The table below lists the maximum atomic spin moment and gap between filled and empty levels of 9 point defects in crystals that contain gallium, all calculated with HSEsol in VASP 6.6.1. The structures used here were relaxed beforehand with a different method, PBE.

```
crystal	crystal structure	defect	max. spin moment of an atom (μB)	gap between filled and empty levels (eV)
GaAlN2	P3m1	Mn-doped, cell of 32 atoms	3.722	1.00
YAl2GaN4	P3m1	N vacancy (next to 3 Al and 1 Ga), cell of 31 atoms	0.056	0.00
Al3Ga2InTe6	–	Ga vacancy, sheet, cell of 35 atoms	0.220	0.22
AlGa5N6	Cm	10% Zn	0.201	0.00
GaInO3	R3c	25% Pb	0.197	0.00
Ga5InN6	P3m1	Ga vacancy (site 2 of 5), cell of 35 atoms	0.607	0.17
AlGa2As3	I-4m2	Ga vacancy, cell of 53 atoms	0.282	0.41
GaSe	–	Ga-on-Se antisite, sheet, cell of 36 atoms	0.169	0.21
GaFeSb2O6	R3	Ge-doped, cell of 30 atoms	4.175	1.47
```

Next, compare gap between filled and empty levels and maximum atomic spin moment. In this table, a larger gap between filled and empty levels usually goes along with a larger maximum atomic spin moment. Exceptions do occur, such as the Ga vacancy in Al3Ga2InTe6 compared with the Ga vacancy in Ga5InN6. With 0.22 eV against 0.17 eV, the Ga vacancy in Al3Ga2InTe6 has the larger gap between filled and empty levels, but its maximum atomic spin moment (0.220 μB) is smaller than that of the Ga vacancy in Ga5InN6 (0.607 μB).